# Computed elastic constant C44, mean nearest-neighbour distance and bulk modulus of crystals with the Heusler structure

10 crystals with the Heusler structure, each with its elastic constant C44, mean nearest-neighbour distance and bulk modulus. The numbers come from my PET-OMAD-S calculations in UPET 0.3.1.

| crystal | C44 (GPa) | mean nearest-neighbour distance (Å) | bulk modulus (GPa) |
|---|---|---|---|
| Al2NiMo | 64.92 | 2.586 | 161 |
| TiNi2Sn | 73.26 | 2.615 | 160 |
| AlRu2Mo | 125.46 | 2.621 | 252 |
| NbAlRu2 | 123.39 | 2.651 | 230 |
| Li2AgSn | 46.69 | 2.773 | 46 |
| LiCd2Pt | 55.58 | 2.790 | 94 |
| ScInPd2 | 64.60 | 2.807 | 125 |
| LiIn2Pt | 57.12 | 2.820 | 94 |
| AgPd2Bi | 50.12 | 2.839 | 124 |
| LuPd2Pb | 41.82 | 2.910 | 106 |

Crystals with a higher elastic constant C44 mostly have a smaller mean nearest-neighbour distance. LiIn2Pt and Li2AgSn go against this. LiIn2Pt has the higher elastic constant C44 (57.12 GPa against 46.69 GPa), yet its mean nearest-neighbour distance is larger: 2.820 Å against 2.773 Å.